### Mean nearest-neighbour distance and density of states at the Fermi level of elemental crystals

For 8 elemental crystals I calculated the mean nearest-neighbour distance and density of states at the Fermi level with WC, using SIESTA 5.4.2, and collected the results below.

```
crystal,mean nearest-neighbour distance (Å),DOS at the Fermi level (states/eV per atom)
Cu,2.512,0.29
Al,2.835,0.41
Ta,2.957,1.17
Co,2.456,1.18
W,2.835,1.37
Nb,2.957,1.47
Ti,2.871,1.66
Pd,2.742,2.43
```

I don't see any clear relation between mean nearest-neighbour distance and density of states at the Fermi level in this table. Of all the crystals here, Cu has the lowest density of states at the Fermi level, 0.29 states/eV per atom, and Pd the highest, 2.43 states/eV per atom.